The table lists band gaps for 7 crystals that contain oxygen, calculated with PBEsol in FLEUR MaX-R8.1. The crystal structures were relaxed with r2SCAN beforehand. Unlike the other columns, the mean atomic mass does not come from the calculations but from the formula. Measured band gaps are usually larger than those calculated with PBEsol.

```
crystal                    mean atomic mass (u)  band gap (eV)
Ba2TiSnO6 (P4mm)                           53.7           2.48
NaNbO3 (R3m)                               32.8           2.36
TiBiO3 (cubic perovskite)                  61.0           0.00
ScAgO2 (R-3m)                              46.2           2.09
CuPdO2 (R-3m)                              50.5           0.00
CuCrO2 (R-3m)                              36.9           0.94
LuNbO4 (Cmmm)                              55.3           2.29
```

No clear relation between mean atomic mass and band gap is seen in this table.